**Worked example: change in volume per atom, distance to the site's neighbours and density of states near the Fermi level of point defects in crystals that contain bismuth**

The table below lists the change in volume per atom, distance to the site's neighbours and density of states near the Fermi level of 12 point defects in crystals that contain bismuth. All values were calculated with PBEsol in VASP.

| crystal | crystal structure | defect | change in volume (%) | mean distance to neighbours (Å) | DOS within 0.4 eV of the Fermi level (states/eV per atom) |
|---|---|---|---|---|---|
| Li4CuAgBi2 | R3m | 25% Sn | −2.86 | 2.9659 | 0.1 |
| BaBiO3 | C2/m | 8.33% C | −0.04 | 2.2104 | 0.2 |
| LuBi | rock salt | 6.25% Hf | −0.87 | 2.9982 | 0.2 |
| TaBiSN2 | P-6m2 | 25% Pb | 0.34 | 2.3715 | 0.2 |
| InBi | P4/nmm | 25% Ge | −2.28 | 3.4357 | 0.4 |
| LaFe2BiO6 | R3 | 12.5% Ti | 1.88 | 1.9499 | 0.4 |
| In2Au3Pd6Bi | I4/mmm | Cd-doped, cell of 24 atoms | 0.74 | 2.9391 | 0.4 |
| PtBi2 | P31m | Ge-doped, cell of 27 atoms | −0.71 | 2.5282 | 0.4 |
| CaPbBi2 | P4/mmm | 12.5% Ag | −1.59 | 3.3641 | 0.5 |
| AuSnBi | P3m1 | Al-doped, cell of 27 atoms | −1.38 | 2.5746 | 0.5 |
| BaSrBi6 | P4/mmm | Ca-doped, cell of 32 atoms | −1.06 | 3.4765 | 0.5 |
| Ni2BiAs | P-6m2 | Pb-doped, cell of 32 atoms | −0.29 | 2.6232 | 0.6 |

When the crystals are compared in pairs, the one with the larger distance to the site's neighbours usually has the smaller change in volume per atom. An exception to this tendency is formed by Ca-doped BaSrBi6 and Li4CuAgBi2 with 25% Sn. The distance to the site's neighbours of Ca-doped BaSrBi6 is larger (3.4765 Å against 2.9659 Å), yet its change in volume per atom (−1.06 %) is larger than that of Li4CuAgBi2 with 25% Sn (−2.86 %). A further exception is found for Cd-doped In2Au3Pd6Bi and Ge-doped PtBi2. The larger distance to the site's neighbours is held by Cd-doped In2Au3Pd6Bi (2.9391 Å against 2.5282 Å), yet its change in volume per atom is larger: 0.74 % compared with −0.71 % for Ge-doped PtBi2. Li4CuAgBi2 with 25% Sn and Cd-doped In2Au3Pd6Bi have nearly the same distance to the site's neighbours, 2.9659 Å and 2.9391 Å, but clearly different values of change in volume per atom: −2.86 % for Li4CuAgBi2 with 25% Sn and 0.74 % for Cd-doped In2Au3Pd6Bi.